The table lists the minimum direct gap and effective electron mass of 6 single layers, calculated with PBEsol+D3(BJ) in SIESTA.

| crystal | minimum direct gap (eV) | electron mass (mₑ) |
|---|---|---|
| In4TeSe2S | 1.6 | 0.198 |
| CdH2O2 | 2.5 | 0.401 |
| MgCdH4O4 | 3.0 | 0.458 |
| ZnH2O2 | 2.8 | 0.480 |
| MgH2O2 | 3.9 | 0.623 |
| CaH2O2 | 4.2 | 0.627 |

CaH2O2 has the largest minimum direct gap in the table, at 4.2 eV, and In4TeSe2S the smallest, at 1.6 eV. A larger effective electron mass tends to go with a larger minimum direct gap in this table. The tendency does not hold between ZnH2O2 and MgCdH4O4: the effective electron mass is 0.480 mₑ for ZnH2O2 and 0.458 mₑ for MgCdH4O4, but the minimum direct gap is 2.8 eV for ZnH2O2 and 3.0 eV for MgCdH4O4, so ZnH2O2 has the smaller minimum direct gap.